Electron affinity and minimum direct gap for a set of films with (010) faces

The table lists 12 films with (010) faces with their electron affinity and minimum direct gap. All values were calculated with r2SCAN in the unnamed code.

```
crystal	crystal structure	film	electron affinity (eV)	minimum direct gap (eV)
NaHO(010)	P2_1/m	11.8 Å	1.1	3.3
ScAlN2(010)	Pna2_1	10.3 Å	1.7	3.0
Mg3Zn2O5(010)	Immm	6.4 Å	2.3	3.0
ScTaO4(010)	C2/c	16.2 Å	2.9	4.2
Si2N2O(010)	Cmc2_1	11.0 Å	3.1	3.8
ZrO2(010)	Pca2_1	5.1 Å	3.7	3.9
ZnGaAgSe3(010)	Cm	10.0 Å	4.0	1.8
Sn2Te5(010)	C2/m	8.6 Å	4.1	0.9
In5AsP3N(010)	Imm2	8.2 Å	4.5	0.6
Zr2SO3(010)	–	10 Å, S at the surface	4.7	2.6
OsP2(010)	Pnnm	8.8 Å	5.1	0.8
PbO2(010)	–	15 Å, O at the surface	7.2	0.5
```

In most cases, a crystal with a larger minimum direct gap has a smaller electron affinity. This is a tendency, not a law. Among the departures from this tendency is ZrO2(010). Its minimum direct gap of 3.9 eV exceeds the 3.0 eV of ScAlN2(010), whereas its electron affinity (3.7 eV) is larger than the 1.7 eV found for ScAlN2(010). Compare ScTaO4(010) with NaHO(010) as well. Their minimum direct gaps are 4.2 eV and 3.3 eV, so the minimum direct gap of ScTaO4(010) is larger. Their electron affinities are 2.9 eV and 1.1 eV. The electron affinity of ScTaO4(010) is thus larger, which again goes against the trend. The minimum direct gap averages 3.0 eV over the 7 crystals that contain oxygen. Over the other crystals it averages 1.4 eV. The minimum direct gap ranges from 0.5 eV for PbO2(010) to 4.2 eV for ScTaO4(010).